The mean nearest-neighbour distance and maximum zone-centre phonon frequency without LO shift listed here for 16 crystals that contain palladium are calculated values. We obtained them with PET-OMat-S in UPET 0.3.1. Unlike the other columns, the mean atomic mass does not come from the calculations but from the formula of each crystal.

```
crystal,mean nearest-neighbour distance (Å),"max. phonon at Γ, no LO shift (cm⁻¹)",mean atomic mass (u)
FePdB2 (Amm2),1.9815,722.09,46.0
Mn2FeNi12Pd (Pmmm),2.4941,280.76,61.0
Mn3Ni2Pd (P2/m),2.5391,263.13,64.8
Co2Pd2PtSi5 (P4mm),2.5173,373.82,66.6
Ti6PdPt (P4/mmm),2.7535,244.73,73.6
Fe2Co3Pd3 (P4mm),2.5359,241.92,76.0
NiPd (Pmmn),2.5475,233.76,82.6
PdIrSiGe (Pm),2.4604,376.24,99.8
PdIrSiGe (Pmn2_1),2.4500,378.43,99.8
Sc2Pd2Pb (P4/mbm),2.8436,224.42,102.0
PdRu3 (Cu3Au type),2.7102,200.37,102.4
AuPd2Ge (Heusler),2.7644,148.62,120.6
AgAuPd2 (Heusler),2.7841,168.51,129.4
Au3Pd3Sn2 (R3m),2.8164,143.22,143.4
PdBiSb (P-1),2.8090,161.40,145.7
InAu2PdSn (P3m1),2.7749,151.32,146.8
```

Across the table, a larger mean nearest-neighbour distance tends to go with a lower maximum zone-centre phonon frequency without LO shift. Sc2Pd2Pb and AuPd2Ge go against this tendency. Sc2Pd2Pb has the larger mean nearest-neighbour distance of the two (2.8436 Å against 2.7644 Å), yet its maximum zone-centre phonon frequency without LO shift (224.42 cm⁻¹) is higher than that of AuPd2Ge (148.62 cm⁻¹). The largest mean nearest-neighbour distance here is that of Sc2Pd2Pb, 2.8436 Å, and the smallest is that of FePdB2, 1.9815 Å.